**Crystals of three elements: density and formation energy**

For 10 crystals of three elements, the table gives the density and formation energy as calculated with PBEsol in the unnamed code. The mean atomic mass follows from the formula alone and is not a result of the calculations.

```
crystal	density (g/cm³)	formation energy (eV/atom)	mean atomic mass (u)
BaCa7Pb16 (Pm)	8.46	-0.38	156
LaCdIr (P-62m)	11.06	-0.48	148
LuAgSn (P-62m)	10.19	-0.55	134
Zn4PbSe5 (R3m)	5.77	-0.56	86
SiPb2O4 (I4/mmm)	9.43	-1.72	72
Mn5Ni4Pt (P4/mmm)	9.48	0.00	70
ZrWSi4 (F222)	7.31	-0.48	65
TaVS5 (P2/m)	4.64	-0.57	56
MgPb2H6 (I4/mmm)	6.94	0.28	49
Si14SnPb (P-42m)	3.43	0.12	45
```

The highest density belongs to LaCdIr, with 11.06 g/cm³. At the other end, the density of Si14SnPb is lowest, with 3.43 g/cm³. The mean atomic mass mostly increases along with the density: a higher density usually comes with a higher mean atomic mass. LuAgSn departs from this trend: its density is higher than that of BaCa7Pb16 (10.19 g/cm³ against 8.46 g/cm³), yet its mean atomic mass is lower (134 u against 156 u). Compared with LuAgSn, BaCa7Pb16 has heavier atoms but also more room per atom (30.53 Å³ against 21.82 Å³). Because density is the mean atomic mass divided by the volume per atom, the larger volume makes BaCa7Pb16 the less dense of the two.